# Crystals of space group Pnma, with computed density, band gap and volume per atom

For 11 crystals of space group Pnma, the density, band gap and volume per atom were calculated with r2SCAN+rVV10, using the unnamed code, and the results are collected in the following table. No calculation is needed for the mean atomic mass, which is determined by the formula of each crystal.

| crystal | mean atomic mass (u) | density (g/cm³) | band gap (eV) | volume per atom (Å³) |
|---|---|---|---|---|
| Se2C | 56.7 | 3.290 | 2.2 | 28.595 |
| NiGe | 65.7 | 8.292 | 0.0 | 13.149 |
| BaCl2 | 69.4 | 3.992 | 5.4 | 28.875 |
| NaMnPO4 | 24.7 | 3.514 | 2.9 | 11.672 |
| NaMgF3 | 20.9 | 3.156 | 8.1 | 10.975 |
| TiSi | 38.0 | 4.302 | 0.0 | 14.659 |
| BaF2 | 58.4 | 5.537 | 7.7 | 17.526 |
| HfPdSi | 104.3 | 10.903 | 0.0 | 15.889 |
| CS2 | 25.4 | 1.655 | 3.0 | 25.468 |
| MoAs | 85.4 | 8.798 | 0.0 | 16.125 |
| ZrRuP | 74.4 | 8.155 | 0.0 | 15.155 |

The density ranges from 1.655 g/cm³ for CS2 to 10.903 g/cm³ for HfPdSi. The mean atomic mass and the density are seen to rise together in most cases, so that crystals with a higher mean atomic mass tend to show a higher density.

If BaCl2 is compared with BaF2, the tendency is seen to be reversed. The mean atomic mass of BaCl2 (69.4 u) is higher than that of BaF2 (58.4 u), whereas its density (3.992 g/cm³) is lower than that of BaF2 (5.537 g/cm³). The atoms of BaCl2 are heavier than those of BaF2, yet BaCl2 has the lower density. The reason is that they take up more room (28.875 Å³ against 17.526 Å³), and density is the mean atomic mass divided by the volume per atom.